For 15 films with (001) faces, this entry gives ionisation energy, surface energy and mean nearest-neighbour distance as obtained from PBEsol calculations in GPAW.

| crystal | crystal structure | film | ionisation energy (eV) | surface energy (J/m²) | mean nearest-neighbour distance (Å) |
|---|---|---|---|---|---|
| KFeCl3(001) | Pnma | 7.1 Å | 3.943 | 0.25 | 2.514 |
| Ba2PbO4(001) | I4/mmm | 13.3 Å | 4.052 | 0.60 | 2.301 |
| RbFeS2(001) | C2/c | 4.8 Å | 4.465 | 0.56 | 2.411 |
| CsBSe3(001) | P2_1/c | 8.9 Å | 4.563 | 0.27 | 2.325 |
| PbTe(001) | rock salt | 12.9 Å | 4.593 | 0.22 | 3.048 |
| NbSeBr(001) | F-43m | 10.3 Å | 4.606 | 0.24 | 2.571 |
| AgP2(001) | P2_1/c | 10.7 Å | 5.185 | 1.11 | 2.261 |
| LiI(001) | rock salt | 11.8 Å | 6.038 | 0.12 | 2.849 |
| MgGeO3(001) | C2/c | 10.2 Å | 6.369 | 1.12 | 1.807 |
| PbF2(001) | P2_12_12_1 | 16.1 Å | 6.448 | 0.32 | 2.285 |
| NiWO4(001) | P2/c | 4.9 Å | 6.460 | 1.15 | 1.804 |
| BaI2(001) | Pnma | 10.6 Å | 6.616 | 0.18 | 3.424 |
| SiO2(001) | P4_32_12 | 4.6 Å | 6.617 | 1.39 | 1.584 |
| SnO2(001) | rutile | 6.4 Å | 6.947 | 1.85 | 1.983 |
| HfGeO4(001) | I4_1/a | 5.2 Å | 7.455 | 1.14 | 1.843 |

The mean nearest-neighbour distance ranges from 1.584 Å for SiO2(001) to 3.424 Å for BaI2(001). In most cases, a crystal whose surface energy is higher has a smaller mean nearest-neighbour distance. Against the trend, SnO2(001) combines a higher surface energy than MgGeO3(001) (1.85 J/m² versus 1.12 J/m²) with a larger mean nearest-neighbour distance (1.983 Å versus 1.807 Å).